These 10 crystals that contain magnesium are listed with their formation energy and band gap, which we calculated with PBE in CP2K. No calculation is needed for the mean atomic mass, since the formula fixes it.

```json
[
  {"crystal": "MgCr4Te8", "structure": "R-3m", "formation energy (eV/atom)": -0.3053, "mean atomic mass (u)": 96.39, "band gap (eV)": 0.00},
  {"crystal": "MgPbSeS", "structure": "R3m", "formation energy (eV/atom)": -0.8803, "mean atomic mass (u)": 85.63, "band gap (eV)": 0.77},
  {"crystal": "MgSnAs2", "structure": "R3m", "formation energy (eV/atom)": -0.2296, "mean atomic mass (u)": 73.21, "band gap (eV)": 0.00},
  {"crystal": "MgZnO2", "structure": "Pmmn", "formation energy (eV/atom)": -1.9119, "mean atomic mass (u)": 30.42, "band gap (eV)": 1.82},
  {"crystal": "MgCd3", "structure": "R-3m", "formation energy (eV/atom)": -0.0333, "mean atomic mass (u)": 90.38, "band gap (eV)": 0.00},
  {"crystal": "Ca2MgCdF8", "structure": "Pmm2", "formation energy (eV/atom)": -3.3115, "mean atomic mass (u)": 30.74, "band gap (eV)": 4.73},
  {"crystal": "MgZn5S6", "structure": "Pmm2", "formation energy (eV/atom)": -0.9265, "mean atomic mass (u)": 45.30, "band gap (eV)": 2.06},
  {"crystal": "Mg4Te2SeS", "structure": "P4/mmm", "formation energy (eV/atom)": -0.9714, "mean atomic mass (u)": 57.93, "band gap (eV)": 0.78},
  {"crystal": "Mg2Cd2AgAu", "structure": "P-6m2", "formation energy (eV/atom)": -0.2146, "mean atomic mass (u)": 96.38, "band gap (eV)": 0.00},
  {"crystal": "MgSn4Te2Se3", "structure": "Cm", "formation energy (eV/atom)": -0.4646, "mean atomic mass (u)": 99.13, "band gap (eV)": 0.21}
]
```

On the whole, the crystals with a higher formation energy are the ones with a smaller band gap. MgZn5S6 breaks this: its formation energy is higher than that of MgZnO2, −0.9265 eV/atom against −1.9119 eV/atom, yet its band gap is larger, 2.06 eV against 1.82 eV. With PBE, calculated band gaps tend to come out smaller than the measured values. Calculations of this kind cannot show whether each of these crystals can be made, and some of them exist only on paper.